Below are 6 films that contain gallium, each with its minimum direct gap and electron affinity as calculated with HSE06@PBE in GPAW. Structure relaxation was done separately, with PBE.

```
crystal	crystal structure	film	minimum direct gap (eV)	electron affinity (eV)
Al2Ga3AsP4(100)	Imm2	5.9 Å	1.398	4.78
Al2GaIn2P5(010)	Cm	6.0 Å	1.529	4.59
Al2GaSb2As(11-20)	P3m1	6.4 Å	0.868	4.57
Ga2InN3(010)	Cm	15.0 Å	1.662	4.36
AlGa4P5(010)	Imm2	9.7 Å	2.262	4.24
AlGa2In3As3P3(10-10)	P31m	18.5 Å	1.277	3.84
```

- Knowing the electron affinity of a crystal in this table tells us little about its minimum direct gap.
- Of the crystals here, 3 contain arsenic. The minimum direct gap averages 1.181 eV among them and 1.818 eV among the rest.
- Al2GaIn2P5(010) and Al2GaSb2As(11-20) have nearly the same electron affinity, 4.59 eV and 4.57 eV, but clearly different minimum direct gaps: 1.529 eV against 0.868 eV.
- The minimum direct gap ranges from 0.868 eV for Al2GaSb2As(11-20) up to 2.262 eV for AlGa4P5(010).